The values of electron affinity and minimum direct gap shown here for 12 films with (110) faces come from PBE calculations carried out in Quantum ESPRESSO 7.5.

| crystal | crystal structure | film | electron affinity (eV) | minimum direct gap (eV) |
|---|---|---|---|---|
| SnS2(110) | Fd-3m | 7.9 Å | 5.036 | 0.965 |
| TaAlO4(110) | C2/m | 10.9 Å | 3.188 | 3.862 |
| BeS(110) | zinc blende | 15.5 Å | 3.686 | 3.357 |
| CsRbClF(110) | P4mm | 9.5 Å | 1.169 | 4.473 |
| AlInSbAs(110) | P222_1 | 8.8 Å | 3.832 | 1.077 |
| SrCa2F6(110) | Immm | 9.8 Å | 1.415 | 6.482 |
| YSc2InN4(110) | – | 10 Å, In at the surface | 3.801 | 0.518 |
| Na2HgO2(110) | – | 7 Å, Hg at the surface | 2.828 | 1.985 |
| Ga3Sb2As(110) | – | 13 Å, As at the surface | 4.182 | 0.422 |
| TiO2(110) | I4_1/amd | 4.0 Å | 4.170 | 1.859 |
| GaN(110) | zinc blende | 4.8 Å | 4.342 | 1.709 |
| Pb6SeS5(110) | P2/m | 3.7 Å | 3.645 | 0.749 |

There is a general tendency here: where the minimum direct gap is larger, the electron affinity is usually smaller. One exception is TiO2(110) against Pb6SeS5(110): TiO2(110) has the larger minimum direct gap (1.859 eV against 0.749 eV), yet its electron affinity is larger, at 4.170 eV compared with 3.645 eV. The electron affinity is largest for SnS2(110) and smallest for CsRbClF(110), at 5.036 eV and 1.169 eV respectively.